Below are 12 crystals that contain indium. The columns give their density, mean nearest-neighbour distance and formation energy. These values come from PBEsol calculations in VASP. The mean atomic mass is not a calculated result. It follows from the formula.

| crystal | structure | mean atomic mass (u) | density (g/cm³) | mean nearest-neighbour distance (Å) | formation energy (eV/atom) |
|---|---|---|---|---|---|
| In2NiCu2Ag3 | R3m | 92 | 9.85 | 2.614 | 0.017 |
| InNi2 | C2/m | 77 | 9.50 | 2.462 | -0.025 |
| Hf2AlInO6 | P4/mmm | 59 | 7.54 | 2.153 | -2.330 |
| Y3AlGa2In2N8 | Cm | 48 | 6.67 | 2.185 | -0.774 |
| LiInO2 | P4/mmm | 38 | 6.25 | 2.002 | -1.439 |
| InBiOF5 | C2/m | 54 | 6.17 | 2.137 | -2.044 |
| In2TeS | Ima2 | 97 | 5.83 | 2.796 | -0.318 |
| Ga3In3SbAs2P3 | Cm | 77 | 5.09 | 2.475 | -0.168 |
| InAlSb2 | Pmc2_1 | 96 | 5.03 | 2.704 | -0.078 |
| InAlSb2 | Ima2 | 96 | 5.02 | 2.708 | -0.083 |
| AlInB6As4P4 | P1 | 39 | 4.38 | 2.061 | -0.002 |
| Mg5Ga2In | C222 | 47 | 3.80 | 3.025 | -0.084 |

The mean nearest-neighbour distance ranges from 2.002 Å to 3.025 Å. The low end is LiInO2. The high end is Mg5Ga2In. Crystals with a larger mean nearest-neighbour distance mostly have a higher mean atomic mass as well. This is a tendency, not a strict rule. An exception: Mg5Ga2In has a mean nearest-neighbour distance of 3.025 Å, above the 2.462 Å of InNi2. Its mean atomic mass, 47 u, is lower than the 77 u of InNi2.